# Densities of states near the Fermi level of crystals that contain hafnium

The values in the table are computed ones: the densities of states near the Fermi level of 17 crystals that contain hafnium, from AM05 runs in Quantum ESPRESSO 7.5. Before these calculations, the structures had already been relaxed with r2SCAN. The mean atomic mass is included for reference and is simply worked out from the formula of each crystal.

| crystal | structure | mean atomic mass (u) | DOS within 0.2 eV of the Fermi level (states/eV per atom) |
|---|---|---|---|
| Hf2Rh | I4/mcm | 153.30 | 1.181 |
| HfNbV2N4 | P4/mmm | 53.66 | 0.795 |
| HfNbSiC | R3m | 77.87 | 0.733 |
| HfTiV2N4 | Pmm2 | 48.03 | 0.619 |
| HfNbMo2N4 | P4/mmm | 64.92 | 0.604 |
| HfNbSi | Ima2 | 99.83 | 0.590 |
| HfMoSi | Ima2 | 100.84 | 0.568 |
| HfWSi | Ima2 | 130.14 | 0.517 |
| HfSi | Cmmm | 103.29 | 0.483 |
| HfTiMo2Si4 | Pmm2 | 66.32 | 0.459 |
| HfTi2NbN4 | P4/mmm | 52.89 | 0.383 |
| Sr2HfFeO6 | Fm-3m | 50.56 | 0.375 |
| HfTiN2 | Pmmn | 63.59 | 0.355 |
| ZrHf2NbN4 | P4/mmm | 74.64 | 0.349 |
| ZrHfN2 | Pmmn | 74.43 | 0.305 |
| Sr2HfRuO6 | I4/m | 55.08 | 0.290 |
| Hf5Al2C3 | R-3m | 98.24 | 0.243 |

In this table the mean atomic mass and the density of states near the Fermi level show no clear relation to each other. The mean atomic mass of HfNbV2N4 (53.66 u) is very close to that of HfTi2NbN4 (52.89 u), while the density of states near the Fermi level is clearly different: 0.795 states/eV per atom for HfNbV2N4 and 0.383 states/eV per atom for HfTi2NbN4.